All values in the table come from PBE calculations in the unnamed plane-wave code, and they cover the degree of spin polarisation near the Fermi level, shear modulus and net spin moment per atom of 7 crystals of space group P4/mmm.

| crystal | degree of spin polarisation (%) | shear modulus (GPa) | net moment per atom (μB) |
|---|---|---|---|
| TaCrC2 | 44.5 | 181.36 | 0.543 |
| K2IrMoO6 | 9.2 | 99.12 | 0.074 |
| MnCoNi6 | 64.7 | 96.04 | 1.129 |
| Ba2MoGeO6 | 24.2 | 85.75 | 0.094 |
| GaFe2Co | 75.0 | 63.17 | 1.528 |
| Fe2NiRu | 24.6 | 44.57 | 1.700 |
| MnCdTe2 | 49.1 | 23.38 | 1.202 |

Broadly speaking, a crystal with a larger net spin moment per atom has a lower shear modulus, but the pattern is not strict. Compare TaCrC2 with K2IrMoO6. The net spin moment per atom of TaCrC2 is larger (0.543 μB against 0.074 μB), and still its shear modulus of 181.36 GPa is higher than that of K2IrMoO6, which is 99.12 GPa. Looking at shear modulus, TaCrC2 comes out highest at 181.36 GPa and MnCdTe2 lowest at 23.38 GPa.